## Band gaps of crystals that contain selenium

Here are the calculated band gaps of 13 crystals that contain selenium. Method: MS2, run in GPAW. The structures were relaxed beforehand with r2SCAN. Unlike the other columns, the mean atomic mass follows directly from the formula.

| crystal | band gap (eV) | mean atomic mass (u) |
|---|---|---|
| Cs2Pt3Se4 (Fmmm) | 1.5 | 129.66 |
| Sn2TeSe (P4/mmm) | 0.0 | 111.00 |
| Rb2Pt3Se2S2 (Cmmm) | 1.4 | 108.69 |
| Cs2Y2Hg2Se5S (Amm2) | 1.9 | 105.98 |
| GeSb2Te2Se2 (I-4m2) | 0.0 | 104.18 |
| CuAgHgSnSe4 (I-4) | 0.0 | 100.83 |
| Cd4TeSeS2 (Cm) | 0.7 | 90.04 |
| Nb2Se5 (C2/m) | 0.0 | 82.95 |
| Sc2GeTe2Se2 (I-4m2) | 0.3 | 82.24 |
| Zn5Hg3SeS7 (P3m1) | 0.6 | 77.00 |
| ZnCu2GeSe4 (I-42m) | 0.0 | 72.62 |
| Al2TeSe4 (I4/m) | 1.8 | 71.06 |
| Li2Se (antifluorite) | 3.4 | 30.95 |

Compare Cs2Y2Hg2Se5S and GeSb2Te2Se2. Their mean atomic mass is almost the same, 105.98 u and 104.18 u, but the band gap differs: 1.9 eV against 0.0 eV. Sorted by mean atomic mass, the crystals show no clear pattern in band gap. Crystals that contain germanium (3 of them) average 0.1 eV in band gap, the rest 1.1 eV.